### Table of minimum direct gaps for crystals that contain hydrogen

This table holds minimum direct gaps for 13 crystals that contain hydrogen. The values come from HSE06 calculations run in VASP. Before these calculations, the structures were relaxed with PBEsol. The column for mean atomic mass is taken from the formula, not from the calculations.

<table>
<tr><th>crystal</th><th>structure</th><th>mean atomic mass (u)</th><th>minimum direct gap (eV)</th></tr>
<tr><td>NaAlH4</td><td>I4_1/a</td><td>9.00</td><td>5.9</td></tr>
<tr><td>Na2InH4ClO4</td><td>P4/nmm</td><td>22.02</td><td>5.3</td></tr>
<tr><td>SrGaSiH</td><td>P3m1</td><td>46.61</td><td>1.7</td></tr>
<tr><td>LiH</td><td>P6_3/mmc</td><td>3.97</td><td>4.1</td></tr>
<tr><td>Sr2PH</td><td>P3m1</td><td>51.81</td><td>2.3</td></tr>
<tr><td>BaHF</td><td>half-Heusler</td><td>52.45</td><td>5.0</td></tr>
<tr><td>Na2PtH4</td><td>I4/mmm</td><td>35.01</td><td>3.2</td></tr>
<tr><td>KHBr2</td><td>I4/mcm</td><td>49.98</td><td>5.7</td></tr>
<tr><td>CaH2</td><td>fluorite</td><td>14.03</td><td>4.2</td></tr>
<tr><td>YbH2</td><td>Pnma</td><td>58.36</td><td>5.0</td></tr>
<tr><td>HgSiH2O4</td><td>Pm</td><td>36.84</td><td>2.7</td></tr>
<tr><td>LiAuH2S2</td><td>Pm</td><td>45.01</td><td>1.8</td></tr>
<tr><td>CaH2</td><td>Pnma</td><td>14.03</td><td>4.9</td></tr>
</table>

For these crystals, the minimum direct gap and the mean atomic mass show no evident connection. No crystal here exceeds the minimum direct gap of NaAlH4, which is 5.9 eV, and none falls below that of SrGaSiH, which is 1.7 eV.